# Point defects in crystals that contain zirconium: density of states near the Fermi level and maximum shift of a host atom

Listed here are density of states near the Fermi level and maximum shift of a host atom for 8 point defects in crystals that contain zirconium. They were obtained from calculations with VASP 6.6.1 at the PBE+D3(BJ) level.

```json
[
  {"crystal": "ZrTe2", "crystal structure": "CdI2 type", "defect": "Cu interstitial, cell of 28 atoms", "DOS within 0.4 eV of the Fermi level (states/eV per atom)": 0.4, "max. shift of a host atom (Å)": 0.1},
  {"crystal": "ZrTiSe2S2", "crystal structure": "P-3m1", "defect": "Ti vacancy, cell of 23 atoms", "DOS within 0.4 eV of the Fermi level (states/eV per atom)": 0.5, "max. shift of a host atom (Å)": 0.1},
  {"crystal": "ZrSnSe4", "crystal structure": "P2/m", "defect": "Se-on-Sn antisite, cell of 24 atoms", "DOS within 0.4 eV of the Fermi level (states/eV per atom)": 0.2, "max. shift of a host atom (Å)": 0.1},
  {"crystal": "ZrPtTeSe3", "crystal structure": "P3m1", "defect": "Zr-on-Pt antisite, cell of 24 atoms", "DOS within 0.4 eV of the Fermi level (states/eV per atom)": 0.3, "max. shift of a host atom (Å)": 0.2},
  {"crystal": "Zr2SeS3", "crystal structure": "P3m1", "defect": "Se-on-S antisite (site 3 of 3), cell of 24 atoms", "DOS within 0.4 eV of the Fermi level (states/eV per atom)": 0.2, "max. shift of a host atom (Å)": 0.3},
  {"crystal": "Zr2Pt3Se7S3", "crystal structure": "P3m1", "defect": "Zr vacancy (next to 6 Se), cell of 44 atoms", "DOS within 0.4 eV of the Fermi level (states/eV per atom)": 0.3, "max. shift of a host atom (Å)": 0.3},
  {"crystal": "ZrTeSe", "crystal structure": "P-6m2", "defect": "Se vacancy, cell of 23 atoms", "DOS within 0.4 eV of the Fermi level (states/eV per atom)": 0.5, "max. shift of a host atom (Å)": 1.0},
  {"crystal": "ZrBr3", "crystal structure": "P6_3/mcm", "defect": "B interstitial, cell of 25 atoms", "DOS within 0.4 eV of the Fermi level (states/eV per atom)": 0.3, "max. shift of a host atom (Å)": 1.1}
]
```

The maximum shift of a host atom and the density of states near the Fermi level show no consistent trend with respect to each other here.